I calculated the density and volume per atom of 12 crystals of space group P4/mmm with PBE in the unnamed code, and the results are in the table below. The mean atomic mass needs no calculation of this kind, since it follows from the formula of each crystal.

```
crystal,mean atomic mass (u),density (g/cm³),volume per atom (Å³)
ScAl3P2,31.31,2.502,20.8
Ca3O,34.06,2.026,27.9
Sc2SO,34.49,3.875,14.8
Mg4Br,35.42,1.919,30.7
In2SiH2,51.95,4.856,17.8
Ca3Sn3N2,63.05,4.676,22.4
ZnReH,84.20,11.006,12.7
Ta2PtS4,97.89,5.213,31.2
Cd4Se,105.72,6.145,28.6
CaHf,109.28,6.553,27.7
SnPb5S6,112.26,6.955,26.8
LaZr,115.07,6.691,28.6
```

Of all the crystals here, ZnReH has the highest density (11.006 g/cm³), while Mg4Br has the lowest (1.919 g/cm³). As a rule, a higher density goes with a higher mean atomic mass in this table, with some exceptions.

Compare ZnReH and CaHf: the density is higher for ZnReH (11.006 g/cm³, against 6.553 g/cm³), but the mean atomic mass is lower (84.20 u, against 109.28 u). The larger volume per atom of CaHf accounts for its lower density. It is 27.7 Å³, against 12.7 Å³ for ZnReH, which more than makes up for the heavier atoms of CaHf.